Below are 18 films that contain chlorine with their ionisation energy, band gap and electron affinity. The values come from HSE06@PBE calculations in GPAW. Before these calculations, the structures were relaxed with r2SCAN.

```
crystal          crystal structure    film  ionisation energy (eV)  band gap (eV)  electron affinity (eV)
Mg2PCl(11-20)                P-6m2   6.7 Å                    5.38            2.4                     3.0
RbCl(001)                rock salt  16.7 Å                    7.03            6.0                     1.0
AgCl(001)                rock salt   8.2 Å                    6.61            2.6                     4.0
CsGeBr2Cl(010)                  Cm   4.0 Å                    6.41            4.3                     2.1
CsGeCl3(11-20)                 R3m  11.6 Å                    6.23            3.6                     2.6
Cs2SnCl6(111)                Fm-3m  11.9 Å                    7.80            4.2                     3.6
Cs3BrCl2(10-10)              P-3m1   8.6 Å                    6.11            4.6                     1.5
SrCl2(110)                fluorite  12.2 Å                    7.12            5.8                     1.3
KCl(110)                 rock salt   6.6 Å                    6.66            5.4                     1.3
K5Br2Cl3(100)                 C2/m   6.6 Å                    6.31            4.4                     1.9
YClO(100)                   P4/nmm   5.8 Å                    7.13            5.4                     1.8
PbCl2(010)                    Pnma   6.7 Å                    7.97            3.7                     4.2
CsTlICl(110)                  P4mm  13.7 Å                    5.43            3.7                     1.7
NaCl(001)                rock salt   8.4 Å                    7.74            6.4                     1.4
LaCl3(0001)                 P6_3/m   6.6 Å                    7.82            6.5                     1.4
Li2HCl(11-20)                 R-3m   8.3 Å                    6.01            4.6                     1.4
CsClO3(11-20)                  R3m   6.3 Å                    7.34            6.5                     0.8
ZrBN2Cl(100)                 I-4m2   5.9 Å                    6.83            3.4                     3.5
```

There is a general tendency for the electron affinity to decrease as the band gap increases. PbCl2(010) and Mg2PCl(11-20) go against this: PbCl2(010) has the larger band gap (3.7 eV against 2.4 eV), yet its electron affinity is larger (4.2 eV against 3.0 eV). Cs2SnCl6(111) and CsGeCl3(11-20) are a further exception. Cs2SnCl6(111) has the larger band gap (4.2 eV against 3.6 eV), yet its electron affinity of 3.6 eV is larger than that of CsGeCl3(11-20), which is 2.6 eV.